**Crystals that contain tellurium, effective hole mass and minimum direct gap**

The table holds 11 crystals that contain tellurium with their effective hole mass and minimum direct gap, all calculated with LAK using VASP. Geometries: relaxed earlier with r2SCAN, then kept fixed for these calculations.

```
crystal	structure	hole mass (mₑ)	minimum direct gap (eV)
ScGe4Bi3Te10	Pm	0.17	0.4
AlTlCdTe4	I-4	0.25	1.0
Cd8Te7Se	Pmm2	0.27	1.2
Zn4HgTe5	I-4	0.21	1.4
ZnGaInTe4	I-4	0.27	1.6
Mg2Cd3Te5	R3m	0.34	1.8
Zn8Te7Se	Pmm2	0.25	1.8
ZnAlSbTe	R3m	0.22	1.9
Mg4HgTe5	I-4	0.42	2.3
Be4HgTe5	I-4	0.30	2.6
Mg5Te4S	R3m	0.56	2.7
```

Where the effective hole mass is larger, the minimum direct gap is usually larger too. The rule is not strict. One exception is Cd8Te7Se: its effective hole mass is larger than that of ZnAlSbTe (0.27 mₑ against 0.22 mₑ), yet its minimum direct gap is smaller (1.2 eV against 1.9 eV). AlTlCdTe4 and Zn4HgTe5 likewise do not fit. I get a larger effective hole mass for AlTlCdTe4 (0.25 mₑ) than for Zn4HgTe5 (0.21 mₑ), and still the minimum direct gap of AlTlCdTe4 (1.0 eV) is smaller than that of Zn4HgTe5 (1.4 eV). I get the smallest effective hole mass for ScGe4Bi3Te10 (0.17 mₑ) and the largest effective hole mass for Mg5Te4S (0.56 mₑ). The 3 crystals that contain magnesium have a mean effective hole mass of 0.44 mₑ, the others one of 0.24 mₑ.